# Mean nearest-neighbour distance and formation energy of crystals of three elements

We calculate the mean nearest-neighbour distance and formation energy of 7 crystals of three elements with PBE+D3(BJ), running CP2K 2026.2, and collect the results in this table. Unlike the other columns, the mean atomic mass follows from the formula rather than from the calculations.

| crystal | structure | mean nearest-neighbour distance (Å) | formation energy (eV/atom) | mean atomic mass (u) |
|---|---|---|---|---|
| CaCdGe | P-62m | 2.876 | -0.55 | 75.0 |
| Bi3Te2O | P-3m1 | 2.869 | -0.32 | 149.7 |
| GaAgTe2 | Ama2 | 2.661 | -0.15 | 108.2 |
| GaIn3Se4 | Pm | 2.595 | -0.50 | 91.3 |
| Li2Al3Ga | Pmmm | 2.531 | 0.12 | 27.4 |
| AlBP2 | P-6m2 | 2.096 | 0.52 | 24.9 |
| InCuO | C2/c | 2.020 | -0.38 | 64.8 |

As a rule, though not without exceptions, the mean nearest-neighbour distance is larger where the mean atomic mass is higher. GaAgTe2 breaks the pattern relative to CaCdGe. Its mean atomic mass is higher (108.2 u against 75.0 u), while its mean nearest-neighbour distance is smaller (2.661 Å against 2.876 Å). The table's largest mean nearest-neighbour distance belongs to CaCdGe (2.876 Å), its smallest to InCuO (2.020 Å).